Each row is one of 7 films that contain lead. The columns hold mean nearest-neighbour distance and band gap. The values come from r2SCAN calculations run in GPAW.

\begin{tabular}{lrrrr}
\hline
crystal & crystal structure & film & mean nearest-neighbour distance (Å) & band gap (eV) \\
\hline
CdPbSeS(11-20) & P3m1 & 4.1 Å & 2.6956 & 1.081 \\
PbBi2(001) & – & 7 Å, Bi at the surface & 3.4883 & 0.000 \\
PbSe(001) & rock salt & 15.4 Å & 2.9480 & 0.969 \\
SnPb2Te2Se(11-20) & P-3m1 & 6.6 Å & 3.0349 & 0.000 \\
MgPbTeSe(11-20) & R3m & 8.5 Å & 2.6937 & 1.905 \\
PbSb2(001) & – & 7 Å, Sb at the surface & 3.4061 & 0.000 \\
Ge2Pb(001) & – & 7 Å, Ge at the surface & 2.9603 & 0.000 \\
\hline
\end{tabular}

The mean nearest-neighbour distance ranges from 2.6937 Å for MgPbTeSe(11-20) to 3.4883 Å for PbBi2(001). The mean nearest-neighbour distances mostly run against the band gaps. A crystal with a larger band gap usually has a smaller mean nearest-neighbour distance.